# Computed distance to the site's neighbours and change in volume per atom for selected point defects in crystals that contain cobalt

In the table, 9 point defects in crystals that contain cobalt appear with their distance to the site's neighbours and change in volume per atom. Each value was calculated with r2SCAN in the unnamed plane-wave code.

| crystal | crystal structure | defect | mean distance to neighbours (Å) | change in volume (%) |
|---|---|---|---|---|
| Al2CoO4 | spinel | Ag-doped, cell of 56 atoms | 2.138 | 1.3 |
| Hf4Co7Ge6 | Im-3m | 14.3% Ni | 2.509 | 0.9 |
| TiCo | CsCl type | Fe-doped, cell of 32 atoms | 2.573 | 0.0 |
| Co3Ni2Si10 | R-3m | 25% Au | 2.596 | 3.6 |
| CoSi | P2_13 | 12.5% Sb | 2.674 | 11.3 |
| Co3IrSi4 | R3 | 25% Ge | 2.623 | 2.9 |
| CoPtO2 | R-3m | Cu-doped, cell of 28 atoms | 1.958 | -0.7 |
| Co | hcp | Li-doped, cell of 36 atoms | 2.479 | 0.2 |
| Al3Co | P4/mmm | Mn-doped, cell of 32 atoms | 2.592 | 1.1 |

Reading down the column, we found the largest distance to the site's neighbours for CoSi with 12.5% Sb (2.674 Å) and the smallest distance to the site's neighbours for Cu-doped CoPtO2 (1.958 Å). The table showed a tendency for the distance to the site's neighbours to be larger in crystals whose change in volume per atom was larger. Comparing Ag-doped Al2CoO4 with Fe-doped TiCo gave a counterexample. The change in volume per atom of Ag-doped Al2CoO4, 1.3 %, was larger than that of Fe-doped TiCo, 0.0 %, whereas its distance to the site's neighbours, 2.138 Å, was smaller than the 2.573 Å found for Fe-doped TiCo. For the 3 entries that contain silicon, the mean distance to the site's neighbours came to 2.631 Å, whereas the other entries gave 2.375 Å.